### Mean nearest-neighbour distance, density, maximum zone-centre phonon frequency without LO shift and minimum optical phonon frequency across crystals that contain gallium

This entry covers 10 crystals that contain gallium. Their mean nearest-neighbour distance, density, maximum zone-centre phonon frequency without LO shift and minimum optical phonon frequency come from RPBE calculations run in SIESTA.

```
crystal               mean nearest-neighbour distance (Å)  density (g/cm³)  max. phonon at Γ, no LO shift (cm⁻¹)  min. optical phonon at Γ (cm⁻¹)
AlGaInP3 (P3m1)                                    2.4324            3.602                                421.72                            61.67
ScGaO3 (R3m)                                       2.0674            4.392                                657.67                            90.04
GaInS2 (P4/mmm)                                    2.7768            4.725                                222.29                            62.26
GaIn2As2P (P3m1)                                   2.5721            4.751                                317.53                            42.15
Ga3Sb2P (I-4m2)                                    2.6059            4.765                                298.21                            49.44
GaInSe2 (P4/mmm)                                   2.9310            5.627                                134.59                            49.02
GaN (wurtzite)                                     1.9904            5.708                                640.05                           127.53
GaInCu2O4 (P-3m1)                                  1.9595            5.811                                657.05                            33.60
GaInTe2 (P4/mmm)                                   3.1083            6.034                                120.85                           −44.32
Ga2Au (antifluorite)                               2.7287            8.929                                143.75                           140.69
```

The highest minimum optical phonon frequency belongs to Ga2Au, and the lowest to GaInTe2. The maximum zone-centre phonon frequency without LO shift and the minimum optical phonon frequency vary largely independently of each other across the table. In the series GaInS2 62.26 cm⁻¹, GaInSe2 49.02 cm⁻¹, GaInTe2 −44.32 cm⁻¹, only one element changes, moving down its group, and the minimum optical phonon frequency goes down at every step. The 6 crystals that contain indium have a mean minimum optical phonon frequency of 34.06 cm⁻¹, the others one of 101.92 cm⁻¹. Keep in mind that the table lists imaginary frequencies as negative values, and that a structure with an imaginary frequency is not stable in this form.